For this sheet I ran MACE-MPA-0 calculations in MACE 0.3.16 on 10 crystals that contain rhenium. The table gives the resulting density and volume per atom. Unlike the other columns, the mean atomic mass comes from the formula and not from any calculation.

```json
[
  {"crystal": "Y2ReO5", "structure": "P4/n", "mean atomic mass (u)": 55.5, "density (g/cm³)": 7.02, "volume per atom (Å³)": 13.13},
  {"crystal": "ReWO6", "structure": "P4/mbm", "mean atomic mass (u)": 58.3, "density (g/cm³)": 6.99, "volume per atom (Å³)": 13.84},
  {"crystal": "BaReO3", "structure": "cubic perovskite", "mean atomic mass (u)": 74.3, "density (g/cm³)": 9.15, "volume per atom (Å³)": 13.48},
  {"crystal": "Re3O4", "structure": "R-3m", "mean atomic mass (u)": 88.9, "density (g/cm³)": 14.15, "volume per atom (Å³)": 10.44},
  {"crystal": "NbReGe4", "structure": "C2/m", "mean atomic mass (u)": 94.9, "density (g/cm³)": 10.11, "volume per atom (Å³)": 15.59},
  {"crystal": "NbReSi", "structure": "P-62m", "mean atomic mass (u)": 102.4, "density (g/cm³)": 11.35, "volume per atom (Å³)": 14.98},
  {"crystal": "K2ReI6", "structure": "Fm-3m", "mean atomic mass (u)": 114.0, "density (g/cm³)": 4.57, "volume per atom (Å³)": 41.45},
  {"crystal": "TiTaNb2Re4", "structure": "P2_1/m", "mean atomic mass (u)": 144.9, "density (g/cm³)": 15.03, "volume per atom (Å³)": 16.01},
  {"crystal": "ReW3", "structure": "Immm", "mean atomic mass (u)": 184.4, "density (g/cm³)": 19.50, "volume per atom (Å³)": 15.70},
  {"crystal": "Re2W", "structure": "P-3m1", "mean atomic mass (u)": 185.4, "density (g/cm³)": 19.71, "volume per atom (Å³)": 15.62}
]
```

The density is highest for Re2W, with 19.71 g/cm³, and lowest for K2ReI6, with 4.57 g/cm³. In most cases, the crystal with the higher density also has the higher mean atomic mass. One counterexample is BaReO3 compared with K2ReI6. Its density is higher (9.15 g/cm³ versus 4.57 g/cm³), while its mean atomic mass is lower (74.3 u versus 114.0 u). K2ReI6 is less dense than BaReO3 although its atoms are heavier, because they take up more room: 41.45 Å³ per atom against 13.48 Å³. The mean density is 15.40 g/cm³ among the 3 crystals that contain tungsten and 10.20 g/cm³ among the others.